# Computed density and mean nearest-neighbour distance for a set of crystals of space group P-6m2

Listed here are 13 crystals of space group P-6m2 together with their density and mean nearest-neighbour distance, as calculated in SIESTA 5.4.2 at the LDA level. The mean atomic mass given for each crystal follows from its formula alone.

| crystal | mean atomic mass (u) | density (g/cm³) | mean nearest-neighbour distance (Å) |
|---|---|---|---|
| TaWSi2 | 105 | 11.7 | 2.535 |
| ScIn2Sb2As | 99 | 5.1 | 2.687 |
| Sc2GaInO6 | 37 | 5.3 | 2.017 |
| HfTa3 | 180 | 16.5 | 2.875 |
| WAsI | 129 | 10.3 | 2.669 |
| TaVCN | 64 | 9.5 | 2.046 |
| WMoSe2S2 | 84 | 7.6 | 2.459 |
| TiMo3Te8 | 113 | 7.6 | 2.726 |
| ReWSe2S2 | 99 | 8.9 | 2.455 |
| Ag3Pd | 108 | 11.5 | 2.780 |
| NbPtMo2S8 | 61 | 5.9 | 2.414 |
| NbW3Se8 | 106 | 8.9 | 2.545 |
| YNbSe4 | 83 | 5.9 | 2.709 |

The largest mean nearest-neighbour distance here belongs to HfTa3 (2.875 Å), and the smallest to Sc2GaInO6 (2.017 Å). Where the mean atomic mass is higher, the mean nearest-neighbour distance is usually larger too, although the relation is not strict. The tendency does not hold for TaWSi2 and YNbSe4. Although TaWSi2 has a higher mean atomic mass (105 u, against 83 u for YNbSe4), its mean nearest-neighbour distance of 2.535 Å is smaller than the 2.709 Å of YNbSe4.